The table below lists the distance to the site's neighbours and change in volume per atom of 9 point defects in crystals that contain mercury. I calculated all values with PBEsol in Quantum ESPRESSO 7.5.

| crystal | crystal structure | defect | mean distance to neighbours (Å) | change in volume (%) |
|---|---|---|---|---|
| Hg5TeS4 | I-4m2 | 12.5% As | 2.5506 | 0.80 |
| Cu2HgSiTe4 | I-42m | Al-doped, cell of 32 atoms | 2.6181 | 0.70 |
| ZnHg3Te4 | P-43m | 16.7% Al | 2.7093 | −0.21 |
| CdHgSeS | P3m1 | As-doped, cell of 36 atoms | 2.5627 | −0.23 |
| MgHg4S5 | I-4m2 | 20% P | 2.4899 | −0.99 |
| ZnHgSeS | P3m1 | P-doped, cell of 36 atoms | 2.3092 | −1.03 |
| ZnCd2Hg2Te5 | R3m | 20% Sb | 2.6866 | −1.11 |
| Hg | P6/mmm | Mg-doped, cell of 27 atoms | 3.1541 | −1.46 |
| MgZn3Hg2Te6 | Cm | 16.7% As | 2.5413 | −4.11 |

The largest change in volume per atom in the table belongs to Hg5TeS4 with 12.5% As (0.80 %), the smallest to MgZn3Hg2Te6 with 16.7% As (−4.11 %). Sorting the table by change in volume per atom does not bring the distance to the site's neighbours values into any recognizable order. Among the 4 crystals that contain zinc, the change in volume per atom averages −1.62 %. The remaining crystals average −0.24 %.